**Results for crystals of four elements, longitudinal speed of sound, elastic constant C11 and minimum optical phonon frequency**

This table covers 20 crystals of four elements. For each, the longitudinal speed of sound, elastic constant C11 and minimum optical phonon frequency were computed with PET-OMat-S. UPET was used.

| crystal | structure | longitudinal speed of sound (km/s) | C11 (GPa) | min. optical phonon at Γ (cm⁻¹) |
|---|---|---|---|---|
| K2NbVO6 | P4/mmm | 8.6 | 349.36 | -494.6 |
| Ti2MoSiC2 | P-6m2 | 8.1 | 347.26 | 76.7 |
| YSc2In2N5 | R3m | 7.0 | 328.02 | 77.1 |
| YAlInN3 | P3m1 | 6.7 | 290.85 | 103.5 |
| Zr2Hf2CN3 | R-3m | 6.5 | 422.75 | 94.5 |
| TiCo3Rh3Mo | P4mm | 6.2 | 334.33 | 139.7 |
| Li2TaCo3O8 | R-3m | 6.0 | 217.06 | 91.6 |
| Al4NiPtRu2 | R-3m | 5.9 | 318.52 | 130.6 |
| Al2Ga3As2P3 | R3m | 5.8 | 137.19 | 49.2 |
| Al3NiRhIr | P4mm | 5.8 | 287.05 | 99.3 |
| MnCrGeP | P3m1 | 5.7 | 172.83 | 166.7 |
| VGaGeC | R3m | 4.9 | 116.84 | 74.5 |
| HfFe2MoSb2 | R3m | 4.9 | 233.13 | 115.2 |
| VGaSnC | P3m1 | 4.7 | 127.40 | 69.0 |
| Li2MgMnPd4 | R-3m | 4.3 | 152.62 | 77.3 |
| ZnCu2GeSe4 | I-4 | 4.3 | 84.17 | 60.3 |
| Ni4CuAgSn2 | R-3m | 4.2 | 224.51 | 69.8 |
| LaNi2PbS6 | Fm-3m | 4.2 | 122.40 | -148.8 |
| Zn2HgTe2Se | I-4m2 | 3.3 | 73.82 | 27.8 |
| InAu2PdSb | P3m1 | 2.9 | 87.68 | 62.6 |

The longitudinal speed of sound ranges from 2.9 km/s for InAu2PdSb to 8.6 km/s for K2NbVO6. In most cases, a higher elastic constant C11 goes with a higher longitudinal speed of sound. Exceptions may occur. One exception is Ni4CuAgSn2 compared with VGaGeC: Ni4CuAgSn2 has the higher elastic constant C11 of the two (224.51 GPa against 116.84 GPa), yet its longitudinal speed of sound is lower (4.2 km/s against 4.9 km/s). HfFe2MoSb2 and Al2Ga3As2P3 also go against the tendency. HfFe2MoSb2 has the higher elastic constant C11 (233.13 GPa against 137.19 GPa). Yet its longitudinal speed of sound is lower than that of Al2Ga3As2P3: 4.9 km/s against 5.8 km/s. If only the 3 crystals that contain nitrogen are taken, the mean longitudinal speed of sound is 6.7 km/s. For the others, the mean is 5.3 km/s. In the table, imaginary phonon frequencies are given as negative numbers. A negative entry indicates that the structure is not stable in this form.